This entry covers 6 crystals of four elements. Their effective electron mass and band gap come from PBEsol+D3(BJ) calculations run in GPAW. The crystal structures were relaxed with HSE06 before these calculations. The mean atomic mass needs no calculation, since the formula alone fixes it.

```
crystal	electron mass (mₑ)	band gap (eV)	mean atomic mass (u)
ZnAgPO4 (I-4)	0.503	1.630	38.3
AgHgSCl (Pmma)	0.341	1.313	94.0
ZnAgAsO4 (I-4)	0.397	0.999	44.6
Al2CuAgTe4 (I-42m)	0.089	0.515	92.0
SrAlGaS4 (P4/nbm)	0.399	2.545	44.7
Zn3SiGe2P6 (C2)	0.182	0.295	46.3
```

SrAlGaS4 has the largest band gap in the table, at 2.545 eV, and Zn3SiGe2P6 the smallest, at 0.295 eV. Crystals with a larger effective electron mass mostly have a larger band gap as well. ZnAgPO4 and SrAlGaS4 go against this: ZnAgPO4 has an effective electron mass of 0.503 mₑ and SrAlGaS4 one of 0.399 mₑ, but the band gap is 1.630 eV for ZnAgPO4 and 2.545 eV for SrAlGaS4, so that of ZnAgPO4 is smaller. Take ZnAgAsO4 and SrAlGaS4: their effective electron mass hardly differs (0.397 mₑ versus 0.399 mₑ), yet their band gap is 0.999 eV and 2.545 eV.